Density and volume per atom across crystals that contain nickel, computed values

The values in the table are computed ones: the density and volume per atom of 10 crystals that contain nickel, from SevenNet-0 runs in SevenNet. The mean atomic mass in the table is not a result of the calculations but follows directly from the formula.

\begin{tabular}{lrrrr}
\hline
crystal & structure & density (g/cm³) & volume per atom (Å³) & mean atomic mass (u) \\
\hline
NaNiF3 & cubic perovskite & 3.61 & 12.773 & 28 \\
MnNi2O4 & spinel & 5.43 & 10.316 & 34 \\
NdNiO3 & cubic perovskite & 7.49 & 11.126 & 50 \\
Ni7PtSi4 & Pmm2 & 8.59 & 11.565 & 60 \\
Ti2Al2NiCu2Pt & P-4m2 & 7.96 & 13.840 & 66 \\
Ni3Sn2S2 & R-3m & 6.79 & 16.681 & 68 \\
Ni2Mo & P6\_3/mmc & 9.74 & 12.130 & 71 \\
TaNi3 & I4/mmm & 12.03 & 12.321 & 89 \\
NiPd3 & Cu3Au type & 10.90 & 14.395 & 94 \\
NiRe3 & P6\_3/mmc & 18.41 & 13.923 & 154 \\
\hline
\end{tabular}

There is a tendency in the table: a higher mean atomic mass mostly comes with a higher density. The tendency does not hold for Ni3Sn2S2 and Ni7PtSi4. The mean atomic mass of Ni3Sn2S2 is higher, 68 u compared with 60 u, but its density, 6.79 g/cm³, is lower than that of Ni7PtSi4, 8.59 g/cm³. Although the atoms of Ni3Sn2S2 are heavier, Ni3Sn2S2 is the less dense of the two because they take up more room: 16.681 Å³ per atom against 11.565 Å³ for Ni7PtSi4.